**Computed maximum atomic spin moment and gap between filled and empty levels of selected point defects in crystals that contain oxygen**

For 17 point defects in crystals that contain oxygen, the maximum atomic spin moment and gap between filled and empty levels were calculated with HSE03 using the unnamed plane-wave code, and the results are given below. The crystal structures had been relaxed with PBE before these calculations.

| crystal | crystal structure | defect | max. spin moment of an atom (μB) | gap between filled and empty levels (eV) |
|---|---|---|---|---|
| LiTaO3 | R3c | Li interstitial, cell of 41 atoms | 0.1 | 0.000 |
| BiPO5 | Cc | Ge-doped, cell of 42 atoms | 0.1 | 0.866 |
| SnP2O7 | P-1 | F-doped, cell of 40 atoms | 0.2 | 1.160 |
| In2SiGeO7 | Cm | Hg-doped, cell of 44 atoms | 0.2 | 0.743 |
| Mg2SnO4 | Imma | Ga-doped, cell of 28 atoms | 0.3 | 0.000 |
| MgSeO4 | Cmcm | Nb-doped, cell of 36 atoms | 0.4 | 0.436 |
| CuAsH2O4 | Pna2_1 | H vacancy (site 2 of 2), cell of 31 atoms | 0.4 | 0.159 |
| Li4SiO4 | P-1 | N-doped, cell of 36 atoms | 0.5 | 2.121 |
| ZnAlInO4 | R3m | Al vacancy, cell of 48 atoms | 0.5 | 0.128 |
| Ba2Sr2RuMoO8 | Amm2 | Ba vacancy (site 1 of 2), cell of 27 atoms | 0.6 | 0.643 |
| YGaIn2O6 | R3 | In vacancy (site 1 of 2), cell of 39 atoms | 0.6 | 1.076 |
| BaTiO3 | Cmm2 | N-doped, +2.4% biaxial strain in the (110) plane, cell of 30 atoms | 0.6 | 2.124 |
| NaLiTaNbO6 | R3 | Nb vacancy, cell of 39 atoms | 0.7 | 0.719 |
| Li2TaNbO6 | R3 | Nb vacancy, cell of 39 atoms | 0.9 | 0.000 |
| Zr4HfO10 | I4/m | V-doped, cell of 60 atoms | 0.9 | 2.088 |
| KBa3Ru2O9 | P6_3/mmc | O interstitial, cell of 31 atoms | 1.4 | 0.073 |
| BiFeO3 | R3c | O vacancy, cell of 29 atoms | 3.9 | 1.235 |

On average, the gap between filled and empty levels is 0.240 eV for the 3 crystals that contain tantalum and 0.918 eV for the rest. The maximum atomic spin moment does not follow the gap between filled and empty levels in any clear way for these crystals.